### Density and lattice parameter a of crystals of the CsCl type

This file covers 13 crystals of the CsCl type. Their density and lattice parameter a are results of calculations with r2SCAN in VASP 6.6.1, not measured values. Mean atomic masses are derived from the formulas and do not depend on the calculations.

| crystal | mean atomic mass (u) | density (g/cm³) | a (Å) |
|---|---|---|---|
| CsAs | 103.92 | 4.4 | 4.274 |
| HoBi | 186.95 | 10.2 | 3.930 |
| LaAg | 123.39 | 7.4 | 3.813 |
| InSb | 118.29 | 7.3 | 3.769 |
| SnSe | 98.84 | 6.6 | 3.669 |
| InAs | 94.87 | 7.1 | 3.539 |
| HfMo | 137.22 | 12.6 | 3.307 |
| MnAs | 64.93 | 6.5 | 3.214 |
| WS | 107.95 | 12.7 | 3.042 |
| LiMo | 51.45 | 6.4 | 2.985 |
| AlNi | 42.84 | 6.1 | 2.862 |
| HfN | 96.25 | 14.6 | 2.795 |
| AlO | 21.49 | 3.5 | 2.738 |

As a tendency, the mean atomic mass is higher for crystals whose density is higher. The tendency does not hold for HfN and LaAg. Although the density of HfN is higher (14.6 g/cm³ compared with 7.4 g/cm³), its mean atomic mass, 96.25 u, is lower than that of LaAg, 123.39 u. Compared with HfN, LaAg has heavier atoms, yet a lower density. The explanation is its volume per atom of 27.71 Å³, which exceeds the 10.91 Å³ of HfN. A further exception concerns InAs and CsAs. InAs has the higher density (7.1 g/cm³ against 4.4 g/cm³), yet its mean atomic mass is lower (94.87 u against 103.92 u). That CsAs is less dense than InAs while having heavier atoms is explained by the space they occupy. Each atom of CsAs takes up 39.05 Å³, against 22.16 Å³ in InAs.